I calculated the maximum atomic spin moment, mean nearest-neighbour distance and density of 12 crystals of space group Pmmm with PBEsol, using VASP, and the table lists the results. Mean atomic masses are taken from the formula of each crystal. They are not calculated results.

| crystal | mean atomic mass (u) | max. spin moment of an atom (μB) | mean nearest-neighbour distance (Å) | density (g/cm³) |
|---|---|---|---|---|
| MnFeAu2 | 126.18 | 3.7 | 2.6940 | 14.06 |
| Mn2NiPt | 90.91 | 3.6 | 2.5642 | 11.43 |
| Fe3Pd4Pt | 98.54 | 3.1 | 2.6381 | 11.97 |
| MnNi2Pd | 69.69 | 3.1 | 2.5043 | 9.73 |
| MnCoNi5Au | 75.54 | 3.0 | 2.4812 | 10.95 |
| Fe2Ni3Pt3 | 109.13 | 3.0 | 2.5572 | 14.41 |
| Fe3Ni7PdPt | 73.32 | 2.9 | 2.4728 | 10.62 |
| Fe2PdPt | 103.30 | 2.9 | 2.6475 | 12.91 |
| MnFe6Co5 | 57.06 | 2.7 | 2.4224 | 8.64 |
| Co2NiPd | 70.74 | 1.8 | 2.4146 | 10.16 |
| Co3Ag | 71.17 | 1.7 | 2.4011 | 9.80 |
| Cd2Co3Ni3N2 | 60.57 | 1.0 | 2.0442 | 9.21 |

I see a general tendency for the mean nearest-neighbour distance to be larger in crystals whose maximum atomic spin moment is larger. The tendency does not hold for MnNi2Pd and Fe2PdPt: with 3.1 μB the maximum atomic spin moment of MnNi2Pd is larger than the 2.9 μB of Fe2PdPt, while the mean nearest-neighbour distance of MnNi2Pd, 2.5043 Å, is smaller than that of Fe2PdPt, 2.6475 Å. Among the crystals that contain cobalt, 5 in all, the maximum atomic spin moment averages 2.0 μB. The remaining crystals average 3.2 μB. The maximum atomic spin moment ranges from 1.0 μB for Cd2Co3Ni3N2 to 3.7 μB for MnFeAu2.